The table below collects the calculated minimum direct gaps of 17 crystals of four elements, obtained with PBEsol in VASP 6.6.1. All structures had first been relaxed with PBE. As for the mean atomic mass, it follows from the formula and involves no calculation.

```
crystal             minimum direct gap (eV)  mean atomic mass (u)
MgZn5Hg2Te8 (P3m1)                    0.229                   111
BaPbCl2F2 (R-3m)                      3.495                    76
BaHf2SnO6 (Amm2)                      3.423                    71
Ba2ZrPbO6 (P4/mmm)                    1.535                    67
HfZn2SnN4 (Pc)                        1.153                    60
CaMg2HgS4 (R3m)                       1.550                    52
ZrHf2TiO8 (Pmm2)                      2.246                    52
K2Si2Pb2O7 (P-3)                      3.240                    51
BaZrO2F2 (R3m)                        4.159                    50
SrTi2PbO6 (P4/mmm)                    1.929                    49
Ca2VBiO6 (I4/m)                       0.685                    44
LiTi2BiO6 (P4/mmm)                    2.260                    41
CdSi2SnO7 (C2)                        2.724                    36
HfTi2Si3C6 (Cm)                       1.185                    36
YSc2AlN4 (R3m)                        1.276                    33
Ga2SiGeO7 (Cm)                        2.429                    32
MgV2SnO8 (Amm2)                       0.790                    31
```

Across the table, the minimum direct gap is largest for BaZrO2F2 (4.159 eV) and smallest for MgZn5Hg2Te8 (0.229 eV). Here the mean atomic mass and the minimum direct gap appear to vary independently of each other. Among the 4 crystals that contain barium, the mean minimum direct gap is 3.153 eV, compared with 1.669 eV for the remaining ones.